**Films with (110) faces: calculated mean nearest-neighbour distance, band gap and electron affinity**

For 8 films with (110) faces, we calculated the mean nearest-neighbour distance, band gap and electron affinity with LDA, using CP2K. The results are given below.

```
crystal       crystal structure                    film  mean nearest-neighbour distance (Å)  band gap (eV)  electron affinity (eV)
AlN(110)            zinc blende                   9.3 Å                                1.827           2.84                    3.05
ZrO2(110)              I4_1/amd                   4.2 Å                                1.957           2.70                    2.88
MgO(110)            zinc blende                   6.4 Å                                1.905           2.60                    2.99
GaN(110)            zinc blende                  11.3 Å                                1.904           1.58                    4.48
TiO2(110)                rutile                   9.7 Å                                1.867           1.39                    6.36
GaCuTe2(110)                  –  8 Å, Te at the surface                                2.526           0.87                    3.99
GaP(110)            zinc blende                   9.6 Å                                2.321           0.83                    4.59
BAs(110)            zinc blende                  11.8 Å                                2.022           0.16                    5.10
```

Where the band gap is larger, the electron affinity is usually smaller. The trend does not hold for TiO2(110) and GaP(110). Although the band gap of TiO2(110) is larger (1.39 eV compared with 0.83 eV), its electron affinity is larger, at 6.36 eV against 4.59 eV. Values of the band gap lie between 0.16 eV, for BAs(110), and 2.84 eV, for AlN(110). Separating the 3 crystals that contain oxygen from the rest gives a mean band gap of 2.23 eV for this group and 1.26 eV for the remainder.